The table lists 10 crystals that contain mercury with their density and volume per atom, all calculated with MACE-MPA-0 in MACE.

| crystal | structure | density (g/cm³) | volume per atom (Å³) |
|---|---|---|---|
| MgHg3Se4 | Pm | 6.508 | 30.045 |
| Mn2HgS3 | P3m1 | 4.680 | 24.048 |
| Mn6ZnHgCN | P4mm | 8.515 | 12.123 |
| HgTe | CsCl type | 9.769 | 27.894 |
| HgBiO2 | P6_3/mmc | 9.217 | 19.888 |
| Zn2CdHgSe4 | Pm | 5.839 | 27.006 |
| AgHgPd2 | C2/m | 12.483 | 17.337 |
| MgHg3Te4 | Pm | 6.470 | 36.459 |
| MgHg3S4 | Pm | 5.992 | 26.131 |
| Zn3HgTe2SeS | P3m1 | 5.764 | 27.474 |

- The largest volume per atom in the set belongs to MgHg3Te4 at 36.459 Å³, the smallest to Mn6ZnHgCN at 12.123 Å³.
- In this table the volume per atom and the density show no clear relation.
- The density of a crystal follows from two numbers: the mean atomic mass in u and the volume per atom in Å³. Their ratio, times 1.6605, is the density in g/cm³.

Not all of these crystals are necessarily possible to make. The calculations do not settle that, and some exist only on paper.